## Density of states near the Fermi level and degree of spin polarisation near the Fermi level for crystals of four elements

The table below gives calculated density of states near the Fermi level and degree of spin polarisation near the Fermi level for 18 crystals of four elements, obtained with optB86b-vdW as implemented in VASP. Before these calculations, all geometries had been optimised using PBEsol. Mean atomic masses are included for reference and are derived from the formulae, not from the calculations.

```
crystal      structure  mean atomic mass (u)  DOS within 0.2 eV of the Fermi level (states/eV per atom)  degree of spin polarisation (%)
Sr2NbRuO6         I4/m                 46.52                                                      0.345                             72.6
ZnCoGe2S4       P4/mmm                 49.73                                                      0.490                             48.6
AlFeNi3Pd3       P-4m2                 72.27                                                      0.766                             41.3
CsCoCuS2         I-4m2                 63.90                                                      0.812                             47.9
Fe3Co3Pb2C2       Pmmm                 78.28                                                      0.837                             11.9
MnCoTeC         Pmn2_1                 63.37                                                      0.560                             10.2
MnCu2SnTe4       I-42m                101.39                                                      0.287                              0.2
AlFeBi2O6       P4/mmm                 59.68                                                      0.308                             58.9
AlFeCo3Pd3       P-4m2                 72.36                                                      0.926                             57.3
Ba2ZnCoS4       P4/mmm                 65.90                                                      0.462                             66.5
MnFeCo2Ni4        Pmm2                 57.93                                                      0.987                              9.0
FeCo2NiB2         Fmm2                 42.34                                                      1.022                             46.7
MnCu2SnS4          I-4                 53.62                                                      0.117                              7.4
Ce2AsICl2         P4mm                 92.16                                                      2.444                             96.1
AlFeCu3Pd3       P-4m2                 74.09                                                      0.607                             62.5
ZnCoPb2S4       P4/mmm                 83.37                                                      0.575                             73.0
MnCu2SnSe4       I-42m                 77.08                                                      0.213                             10.2
ZnCoSn2S4       P4/mmm                 61.25                                                      0.550                             72.1
```

The highest degree of spin polarisation near the Fermi level in the table belongs to Ce2AsICl2 (96.1 %), and the lowest to MnCu2SnTe4 (0.2 %). No consistent link between density of states near the Fermi level and degree of spin polarisation near the Fermi level is apparent in these data. The mean degree of spin polarisation near the Fermi level is 7.4 % for the 5 crystals that contain manganese and 58.1 % for those that do not. Although their density of states near the Fermi level is almost identical, 0.560 states/eV per atom for MnCoTeC and 0.550 states/eV per atom for ZnCoSn2S4, the two differ markedly in degree of spin polarisation near the Fermi level: 10.2 % against 72.1 %. For ZnCoGe2S4 48.6 %, ZnCoSn2S4 72.1 %, ZnCoPb2S4 73.0 %, the degree of spin polarisation near the Fermi level increases without interruption as the changing element moves down its group.